# Ionisation energy and electron affinity of films with (110) faces

Calculated ionisation energy and electron affinity are tabulated for 10 films with (110) faces. Calculations were done with revTPSS in VASP 6.6.1. The crystal structures had been relaxed with a different method, PBEsol, before these calculations.

| crystal | crystal structure | film | ionisation energy (eV) | electron affinity (eV) |
|---|---|---|---|---|
| TiSnS4(110) | Imma | 7.5 Å | 6.1 | 5.42 |
| Zn2SeO(110) | – | 8 Å, O at the surface | 5.4 | 4.69 |
| Zn5Se3O2(110) | – | 10 Å, O at the surface | 5.2 | 4.62 |
| Hg5Te3S2(110) | – | 12 Å, S at the surface | 5.2 | 5.02 |
| HgTe(110) | – | 12 Å, Te at the surface | 4.8 | 4.31 |
| Si(110) | diamond | 11.5 Å, H-capped | 4.8 | 3.82 |
| NaSi2N3(110) | Cmc2_1 | 9.5 Å | 4.4 | 1.22 |
| BaSrTe2(110) | – | 10 Å, Sr at the surface | 4.4 | 2.66 |
| BaTe(110) | – | 10 Å, Ba at the surface | 4.0 | 2.44 |
| Rb2Ag5Br7(110) | – | 14 Å, Rb at the surface | 1.9 | 0.86 |

TiSnS4(110) has the largest electron affinity in the table, at 5.42 eV. Rb2Ag5Br7(110) has the smallest, at 0.86 eV. A tendency is seen: as the electron affinity rises, the ionisation energy mostly rises with it. Against this trend, the ionisation energy of Hg5Te3S2(110) (5.2 eV) is lower than that of Zn2SeO(110) (5.4 eV), even though the electron affinity of Hg5Te3S2(110) (5.02 eV) is larger than that of Zn2SeO(110) (4.69 eV).